This table gives the band gaps of 18 crystals that contain mercury, as obtained from HSE06 calculations carried out in VASP 6.6.1. The crystal structures used here had been relaxed beforehand with PBEsol. The mean atomic mass in the table is not a result of the calculations. It follows directly from the chemical formula.

| crystal | structure | mean atomic mass (u) | band gap (eV) |
|---|---|---|---|
| HgTe | rock salt | 164.1 | 0.0 |
| CdHg2Te3 | Imm2 | 149.4 | 0.4 |
| Hg2O | Pn-3m | 139.1 | 0.0 |
| Cd4HgTe5 | R3m | 128.8 | 1.0 |
| ZnCdHgTe3 | P1 | 126.9 | 1.2 |
| In4HgSb4Se | Cm | 122.6 | 0.2 |
| HgCdSe2 | P-4m2 | 117.7 | 0.7 |
| HgO | rock salt | 108.3 | 0.0 |
| HgSiSe | P2_1/m | 102.5 | 0.0 |
| MgZnHg2Se4 | C2 | 100.8 | 1.2 |
| MgZnHg2Se4 | Pmm2 | 100.8 | 1.0 |
| Be2Hg3Se4S | I-4m2 | 96.8 | 0.6 |
| ZnCd2HgSe3S | Pm | 95.0 | 1.3 |
| Mg2ZnHgTe3S | Pmm2 | 91.2 | 1.4 |
| Cd3HgSeS3 | P3m1 | 89.1 | 1.3 |
| Zn2CdHgS4 | P3m1 | 71.5 | 1.8 |
| Al2HgS4 | spinel | 54.7 | 2.4 |
| ScGaHgO4 | R3m | 54.2 | 2.3 |

In most cases, a larger band gap goes together with a lower mean atomic mass. A comparison of Cd4HgTe5 with HgSiSe runs against this tendency: Cd4HgTe5 has a larger band gap (1.0 eV against 0.0 eV), and yet its mean atomic mass, 128.8 u, is higher than the 102.5 u of HgSiSe. The comparison of ZnCdHgTe3 with Be2Hg3Se4S gives a further counterexample. The band gap is larger for ZnCdHgTe3 (1.2 eV) than for Be2Hg3Se4S (0.6 eV), while the mean atomic mass is higher for ZnCdHgTe3 (126.9 u) than for Be2Hg3Se4S (96.8 u).